## Calculated surface energy and density of states near the Fermi level for films with (010) faces

Calculated surface energy and density of states near the Fermi level are given for 7 films with (010) faces. The calculations were done with PBE in GPAW.

```
crystal       crystal structure    film  surface energy (J/m²)  DOS within 0.2 eV of the Fermi level (states/eV per atom)
PtSi(010)                  Pnma   9.1 Å                   1.41                                                       0.37
W2Mo(010)                  Cmmm  19.1 Å                   3.66                                                       0.86
MoSiGe(010)                Cmmm  12.1 Å                   1.65                                                       0.43
ZrTiSi4(010)               Amm2   3.6 Å                   1.93                                                       0.99
CoCuSi2(010)             Pmc2_1   5.8 Å                   1.55                                                       0.65
W3MoSi8(010)               Cmmm   3.9 Å                   2.34                                                       1.12
Zr2SiGe(010)             P2_1/m   5.8 Å                   1.63                                                       0.42
```

Of all entries, the density of states near the Fermi level of W3MoSi8(010) is highest (1.12 states/eV per atom). That of PtSi(010) is lowest (0.37 states/eV per atom). Crystals with a higher density of states near the Fermi level mostly have a higher surface energy as well. This is a tendency, not a strict rule. Against this tendency, the surface energy of ZrTiSi4(010) (1.93 J/m²) is lower than that of W2Mo(010) (3.66 J/m²), although ZrTiSi4(010) has a higher density of states near the Fermi level (0.99 states/eV per atom against 0.86 states/eV per atom).